None of the numbers below were measured. The gap between filled and empty levels and maximum atomic spin moment of these 10 point defects in crystals that contain magnesium were calculated with HSE06 in VASP. Before these calculations, the structures had been relaxed with PBE.

```
crystal     crystal structure                                                             defect  gap between filled and empty levels (eV)  max. spin moment of an atom (μB)
CsMgCl3              P6_3/mmc                                  Cs interstitial, cell of 31 atoms                                     1.084                             0.132
LiMgH3                    R3c                                       Mg vacancy, cell of 69 atoms                                     0.202                             0.162
Rb2Mg2BiSb               P4mm                                         Na-doped, cell of 24 atoms                                     0.246                             0.231
Mg4GeSnO8                P3m1                                         Li-doped, cell of 28 atoms                                     0.000                             0.252
Mg2Cd2SeS3               Cmmm  Sb-doped, −1% biaxial strain in the (010) plane, cell of 32 atoms                                     0.000                             0.280
MgZn5S6                  P3m1                                          P-doped, cell of 36 atoms                                     0.000                             0.312
MgRh2O4                spinel                                       Rh vacancy, cell of 27 atoms                                     0.846                             0.623
SrMg2FeH8               P-3m1                                Fe-on-Mg antisite, cell of 36 atoms                                     3.086                             3.552
MgZnSe2                 P-4m2                                                             25% Fe                                     2.563                             3.568
MgZn3O4                  P3m1                                         Fe-doped, cell of 32 atoms                                     0.000                             3.608
```

Fe-doped MgZn3O4 has the largest maximum atomic spin moment in the table, at 3.608 μB, and the Cs interstitial in CsMgCl3 the smallest, at 0.132 μB. In this set, the maximum atomic spin moment does not follow the gap between filled and empty levels in any obvious way. On average, the maximum atomic spin moment is 2.496 μB for the 3 crystals that contain zinc and 0.747 μB for the others.